**Table: minimum optical phonon frequency, elastic constant C11 and elastic constant C13 of crystals of space group P-42m that contain nitrogen**

Using UPET at the PET-OMat-S level, we calculated the minimum optical phonon frequency, elastic constant C11 and elastic constant C13 of 16 crystals of space group P-42m that contain nitrogen. The values are listed below.

```
crystal     min. optical phonon at Γ (cm⁻¹)  C11 (GPa)  C13 (GPa)
AlGa2BN4                             192.43      348.6     148.45
B4As2PN                              203.61      330.6      84.21
ScGaB2N4                             190.87      296.5     156.70
Al5Ga2InN8                           138.95      268.7     131.78
ZnGa6SiN8                            139.86      260.7     124.60
Al2GaInN4                            153.29      250.4     125.45
ScAl2GaN4                            201.40      233.1     133.19
ScAlGa2N4                            180.36      228.0     125.11
ScAl2InN4                            174.69      214.0     123.05
YAl2GaN4                             162.30      211.9     125.58
YAlGa2N4                             163.70      207.3     115.81
YAl2InN4                             130.58      200.9     119.57
AlGa2AsN4                            146.13      197.4     112.99
Y2ScGaN4                             132.00      167.5     101.20
Al4As2PN                             107.47      134.7      65.40
In4As2PN                              57.95       86.1      47.99
```

Crystals with a higher minimum optical phonon frequency tend to have a higher elastic constant C11 as well, although the trend is not perfect. The trend does not hold everywhere. Compare ScAl2InN4 and Al5Ga2InN8, with a minimum optical phonon frequency of 174.69 cm⁻¹ and 138.95 cm⁻¹ respectively. Although ScAl2InN4 has the higher minimum optical phonon frequency, its elastic constant C11 of 214.0 GPa is lower than the 268.7 GPa found for Al5Ga2InN8. Averaged over the 3 crystals that contain boron, the minimum optical phonon frequency is 195.64 cm⁻¹. The remaining crystals average 145.28 cm⁻¹. At the top of the range for minimum optical phonon frequency is B4As2PN, with 203.61 cm⁻¹. At the bottom is In4As2PN, with 57.95 cm⁻¹.